Ionisation energy and electron affinity, sheets that contain molybdenum

12 sheets that contain molybdenum with their ionisation energy and electron affinity, calculated with r2SCAN+rVV10 in VASP. Before these calculations, all structures were relaxed with PBE+D3(BJ).

| crystal | form | ionisation energy (eV) | electron affinity (eV) |
|---|---|---|---|
| WMoO4 | single layer | 6.90 | 5.64 |
| ZrMoS4 | single layer | 6.32 | 6.30 |
| Mo2TeS3 | 2 layers | 6.08 | 4.89 |
| WMoS4 | single layer | 6.03 | 4.10 |
| MoSeS | single layer | 5.77 | 3.99 |
| MoS2 | 2 layers | 5.62 | 4.30 |
| MoSe2 | 2 layers | 5.28 | 4.07 |
| MoTeSe | single layer | 5.16 | 3.72 |
| MoTeS | 2 layers | 5.14 | 4.09 |
| WMoSe4 | 3 layers | 5.14 | 4.04 |
| Mo2Se3S | 2 layers | 5.07 | 3.95 |
| MoTe2 | parallel, Te over Te | 4.99 | 3.88 |

Of all entries, WMoO4 has the highest ionisation energy and MoTe2 the lowest ionisation energy, with 6.90 eV and 4.99 eV. Mostly, a crystal with a higher ionisation energy also has a larger electron affinity. For MoSeS the ionisation energy is higher than for MoTeS (5.77 eV, 5.14 eV), but the electron affinity is smaller (3.99 eV, 4.09 eV). Crystals that contain selenium (5 of them) average 5.28 eV in ionisation energy, against 5.87 eV for the others.